Maximum gap near the Fermi level, change in volume per atom and distance to the site's neighbours computed for point defects in crystals that contain sulfur

Here are 17 point defects in crystals that contain sulfur. For each I give the maximum gap near the Fermi level, change in volume per atom and distance to the site's neighbours as I calculated them at the PBE+D3(BJ) level with VASP.

| crystal | crystal structure | defect | max. gap near the Fermi level (eV) | change in volume (%) | mean distance to neighbours (Å) |
|---|---|---|---|---|---|
| HfS2 | CdI2 type | 5.56% Cl | 1.03 | -0.1 | 2.67 |
| Sb2SeSI2 | P2_1/m | Ti-doped, cell of 24 atoms | 0.95 | 0.3 | 2.40 |
| Mo4Se7S | P3m1 | Te-doped, cell of 36 atoms | 0.64 | 1.0 | 2.70 |
| WSeS | P-6m2 | Sb-doped, cell of 36 atoms | 0.58 | 2.0 | 2.71 |
| WMo3S8 | Pmm2 | As-doped, cell of 24 atoms | 0.53 | -0.3 | 2.53 |
| MoSeS | R3m | 14.3% Sb | 0.52 | 0.2 | 2.74 |
| WMo3Se5S3 | P3m1 | Sb-doped, cell of 36 atoms | 0.50 | 1.0 | 2.73 |
| WMoSe2S2 | P-6m2 | 12.5% As, +1.5% biaxial strain in the (0001) plane | 0.49 | -1.1 | 2.54 |
| Mo2TeSeS2 | P3m1 | Ta-doped, −3% biaxial strain in the (0001) plane, cell of 24 atoms | 0.48 | 0.3 | 2.39 |
| Sb2Te2S | R3m | Bi-doped, cell of 35 atoms | 0.48 | -0.4 | 3.13 |
| WMoS4 | P-6m2 | P-doped, cell of 24 atoms | 0.45 | -0.9 | 2.42 |
| PtSnS4 | P-3m1 | 11.1% In, +2% biaxial strain in the (0001) plane | 0.37 | -0.2 | 2.62 |
| Sn2Se3S | P-3m1 | 5.56% Cl | 0.35 | 0.4 | 2.80 |
| Sb2S3 | R-3m | 7.14% Pb, −0.5% biaxial strain in the (0001) plane | 0.31 | 0.1 | 2.92 |
| W2TeS3 | P3m1 | As-doped, cell of 24 atoms | 0.28 | 0.0 | 2.55 |
| GaInS2 | P6_3mc | 12.5% Pb | 0.23 | 2.8 | 2.75 |
| HfSeS | P3m1 | As-doped, cell of 27 atoms | 0.21 | -0.9 | 2.65 |

- Of all the crystals here, HfS2 with 5.56% Cl has the largest maximum gap near the Fermi level, 1.03 eV, and As-doped HfSeS the smallest maximum gap near the Fermi level, 0.21 eV.
- There is no pattern I can make out linking distance to the site's neighbours to maximum gap near the Fermi level for these crystals.
- Take Ti-doped Sb2SeSI2 and Ta-doped Mo2TeSeS2: the distance to the site's neighbours hardly differs (2.40 Å against 2.39 Å), while the maximum gap near the Fermi level goes from 0.95 eV to 0.48 eV.